For 10 crystals of space group Cm, the following table gives the density and density of states near the Fermi level. These values come from calculations with PBEsol, carried out in Quantum ESPRESSO.

```
crystal	density (g/cm³)	DOS within 0.2 eV of the Fermi level (states/eV per atom)
CoNiRu	10.5	1.26
Ti3VC2N2	5.5	0.41
Au3Sn2Sb2	11.0	0.41
Nb3AlC2N2	7.0	0.39
VW2CN2	13.2	0.34
WMoP3N	8.2	0.17
Si5GeC4	3.7	0.10
AlB2PN2	2.5	0.10
Al2Ga2PN3	4.3	0.03
Al2AsN	3.8	0.03
```

The density ranges from 2.5 g/cm³ for AlB2PN2 up to 13.2 g/cm³ for VW2CN2, so these two crystals mark the lowest and the highest density in the table. If we order the crystals by density of states near the Fermi level, we see that those with a higher density of states near the Fermi level mostly also have a higher density, though not in every case. A counterexample is provided by Ti3VC2N2, whose density of states near the Fermi level of 0.41 states/eV per atom is higher than the 0.34 states/eV per atom of VW2CN2, while its density (5.5 g/cm³) is nevertheless lower than the 13.2 g/cm³ of VW2CN2. These calculations cannot tell us whether each of the crystals can be made, and some of them have so far existed only on paper.